**The band gap and electron affinity of films that contain tellurium**

For 11 films that contain tellurium we list here the band gap and electron affinity, which were obtained from calculations with PBE, carried out in VASP. Before these calculations were made, the structures had been relaxed with a different method, LDA.

```json
[
  {"crystal": "Cs2TeCl6(111)", "crystal structure": "Fm-3m", "film": "11.6 Å", "band gap (eV)": 2.5, "electron affinity (eV)": 3.4},
  {"crystal": "ZnHg4Te5(100)", "crystal structure": "Imm2", "film": "4.5 Å", "band gap (eV)": 1.5, "electron affinity (eV)": 3.4},
  {"crystal": "Pb2TeSe(11-20)", "crystal structure": "R-3m", "film": "4.4 Å", "band gap (eV)": 1.3, "electron affinity (eV)": 3.4},
  {"crystal": "Pb3TeSeS(11-20)", "crystal structure": "P3m1", "film": "8.6 Å", "band gap (eV)": 1.0, "electron affinity (eV)": 3.6},
  {"crystal": "InTlTe2(101)", "crystal structure": "I4/mcm", "film": "5.4 Å", "band gap (eV)": 1.0, "electron affinity (eV)": 3.9},
  {"crystal": "InCuTe2(110)", "crystal structure": "I-42d", "film": "8.7 Å", "band gap (eV)": 0.8, "electron affinity (eV)": 3.8},
  {"crystal": "PbTe(110)", "crystal structure": "rock salt", "film": "18.1 Å", "band gap (eV)": 0.6, "electron affinity (eV)": 4.0},
  {"crystal": "MgSnTeS(11-20)", "crystal structure": "R3m", "film": "18.3 Å", "band gap (eV)": 0.5, "electron affinity (eV)": 3.7},
  {"crystal": "Ge5Te4S(010)", "crystal structure": "Cm", "film": "6.1 Å", "band gap (eV)": 0.4, "electron affinity (eV)": 4.2},
  {"crystal": "Ge2SnTe2Se(11-20)", "crystal structure": "P3m1", "film": "6.2 Å", "band gap (eV)": 0.3, "electron affinity (eV)": 4.2},
  {"crystal": "SnPb2TeSe2(110)", "crystal structure": "I4/mmm", "film": "9.2 Å", "band gap (eV)": 0.3, "electron affinity (eV)": 3.7}
]
```

Among the 3 crystals that contain tin, the band gap is 0.4 eV on average, while the remaining crystals give a mean of 1.1 eV. The electron affinity broadly moves against the band gap, so that crystals whose band gap is larger tend to have an electron affinity that is smaller. Compare PbTe(110) and SnPb2TeSe2(110). Although the band gap of PbTe(110) is larger (0.6 eV against 0.3 eV), its electron affinity (4.0 eV) is larger than the 3.7 eV of SnPb2TeSe2(110). Another departure occurs between InTlTe2(101) and MgSnTeS(11-20). Here InTlTe2(101) combines the larger band gap, 1.0 eV as against 0.5 eV, with an electron affinity of 3.9 eV that is larger than that of MgSnTeS(11-20) (3.7 eV).